This table gives the formation energy, mean nearest-neighbour distance and density of states near the Fermi level for 7 crystals that contain titanium. The values come from calculations with r2SCAN+D3(BJ), done in VASP. The mean atomic mass depends only on the formula, not on the calculations.

<table>
<tr><th>crystal</th><th>formation energy (eV/atom)</th><th>mean atomic mass (u)</th><th>mean nearest-neighbour distance (Å)</th><th>DOS within 0.2 eV of the Fermi level (states/eV per atom)</th></tr>
<tr><td>TiClO (Pmmn)</td><td>-2.610</td><td>33.1</td><td>2.139</td><td>0.519</td></tr>
<tr><td>TiNbS4 (P-3m1)</td><td>-1.412</td><td>44.8</td><td>2.443</td><td>0.380</td></tr>
<tr><td>TiMoS4 (Cm)</td><td>-1.152</td><td>45.3</td><td>2.400</td><td>0.547</td></tr>
<tr><td>Ti2WS6 (P-6m2)</td><td>-1.243</td><td>52.4</td><td>2.418</td><td>0.284</td></tr>
<tr><td>TiSnSe2S2 (Cm)</td><td>-0.903</td><td>64.8</td><td>2.512</td><td>0.193</td></tr>
<tr><td>TiWTe2Se2 (P3m1)</td><td>-0.619</td><td>107.5</td><td>2.612</td><td>0.211</td></tr>
<tr><td>Hf2TiTe2Se4 (P3m1)</td><td>-1.250</td><td>108.4</td><td>2.671</td><td>0.259</td></tr>
</table>

In most cases, a larger mean nearest-neighbour distance goes with a lower density of states near the Fermi level. The tendency fails for Hf2TiTe2Se4 and TiSnSe2S2. Of the two, Hf2TiTe2Se4 has the larger mean nearest-neighbour distance, with 2.671 Å against 2.512 Å. But the density of states near the Fermi level of Hf2TiTe2Se4 is higher: 0.259 states/eV per atom against 0.193 states/eV per atom. The density of states near the Fermi level ranges from 0.193 states/eV per atom for TiSnSe2S2 to 0.547 states/eV per atom for TiMoS4.